### Calculated net spin moment per atom and density of states near the Fermi level of crystals of two elements

This table collects calculated net spin moment per atom and density of states near the Fermi level for 10 crystals of two elements, obtained with SCAN as implemented in VASP. Before these calculations, all structures had been relaxed with PBEsol. From the formula alone follows the mean atomic mass, so this column is not a calculated result.

| crystal | mean atomic mass (u) | net moment per atom (μB) | DOS within 0.2 eV of the Fermi level (states/eV per atom) |
|---|---|---|---|
| CrO2 (P4_2/mnm) | 28 | 0.7 | 0.160 |
| MoO2 (P4_2/mnm) | 43 | 0.7 | 0.191 |
| Fe3Sn2 (R-3m) | 81 | 1.4 | 0.465 |
| GdZn2 (cubic Laves) | 96 | 0.0 | 0.490 |
| CoCu (P4/nmm) | 61 | 0.9 | 0.512 |
| GdCd (CsCl type) | 135 | 3.9 | 0.566 |
| FeCo4 (C2/m) | 58 | 1.9 | 0.599 |
| Co5Pd (P4/mmm) | 67 | 1.6 | 0.686 |
| Ni3Cu4 (I4/mmm) | 61 | 0.2 | 0.704 |
| V3Ga (Pm-3n) | 56 | 0.4 | 1.209 |

Between density of states near the Fermi level and mean atomic mass, the table shows no evident trend. Among these crystals, the highest density of states near the Fermi level belongs to V3Ga, at 1.209 states/eV per atom, and the lowest to CrO2, at 0.160 states/eV per atom.